Films that contain silver: density of states near the Fermi level and work function

For each of 8 films that contain silver, the table gives the density of states near the Fermi level and work function as calculated with PBEsol in PySCF 2.15.1. Each structure had first been relaxed with PBE.

| crystal | crystal structure | film | DOS within 0.2 eV of the Fermi level (states/eV per atom) | work function (eV) |
|---|---|---|---|---|
| LiAg2(0001) | P-3m1 | 20.5 Å | 0.28 | 4.130 |
| CdAg2(001) | Immm | 4.5 Å | 0.33 | 4.295 |
| InAgAu3(11-20) | P3m1 | 9.2 Å | 0.36 | 4.753 |
| InAgSn(11-20) | P3m1 | 5.1 Å | 0.52 | 4.171 |
| Ag5Se3Br2(110) | – | 10 Å, Br at the surface | 0.76 | 5.895 |
| Ag5Te2Se3(110) | – | 10 Å, Te at the surface | 0.84 | 5.341 |
| AgSe(110) | – | 10 Å, Se at the surface | 0.91 | 5.875 |
| Ag5Se3S2(110) | – | 10 Å, S at the surface | 0.95 | 6.002 |

At 0.95 states/eV per atom, the density of states near the Fermi level of Ag5Se3S2(110) is the highest in the table. The density of states near the Fermi level of LiAg2(0001), at 0.28 states/eV per atom, is the lowest. Crystals with a larger work function tend to have a higher density of states near the Fermi level as well.

One departure from the tendency involves CdAg2(001) and InAgSn(11-20). Although CdAg2(001) has the larger work function of the two, at 4.295 eV against 4.171 eV, its density of states near the Fermi level of 0.33 states/eV per atom is lower than the 0.52 states/eV per atom of InAgSn(11-20). Averaged over the 4 crystals that contain selenium, the density of states near the Fermi level is 0.86 states/eV per atom. For the others the mean is 0.37 states/eV per atom.